# Results for point defects in crystals that contain oxygen: substitution energy, gap between filled and empty levels and distance to the site's neighbours

Computed values of the substitution energy, gap between filled and empty levels and distance to the site's neighbours are given for 8 point defects in crystals that contain oxygen. We used PBEsol within the unnamed code.

```
crystal  crystal structure                      defect  substitution energy (eV)  gap between filled and empty levels (eV)  mean distance to neighbours (Å)
LaScO3                Pnma  Bi-doped, cell of 40 atoms                       6.0                                     3.785                           2.6259
Sr4SnO6               R-3c  Pb-doped, cell of 44 atoms                       2.6                                     2.615                           2.1995
Ti3PbO7             P2_1/m  Ge-doped, cell of 44 atoms                       0.4                                     1.576                           2.2977
SiGe3O8                 C2  Al-doped, cell of 48 atoms                       2.8                                     0.077                           1.7448
Ta2O5                 C2/c  Cd-doped, cell of 28 atoms                      12.1                                     0.000                           2.1730
Ga2O3                 C2/m  Hf-doped, cell of 30 atoms                      -2.7                                     0.000                           2.0909
HfW2O8               P-3m1  Ta-doped, cell of 33 atoms                       0.8                                     0.000                           1.8480
ZrTiO4                Pmma  Nb-doped, cell of 48 atoms                       1.2                                     0.000                           1.9905
```

Pb-doped Sr4SnO6 and Cd-doped Ta2O5 nearly match in distance to the site's neighbours (2.1995 Å against 2.1730 Å). In gap between filled and empty levels they differ clearly (2.615 eV against 0.000 eV). We observe a positive trend between the distance to the site's neighbours and the gap between filled and empty levels. Exceptions may occur. Cd-doped Ta2O5 and Al-doped SiGe3O8 run against this trend. Cd-doped Ta2O5 has the larger distance to the site's neighbours (2.1730 Å against 1.7448 Å). Yet its gap between filled and empty levels is smaller (0.000 eV against 0.077 eV). The pure elements serve as the source and sink of atoms for each defect energy. All defects are neutral.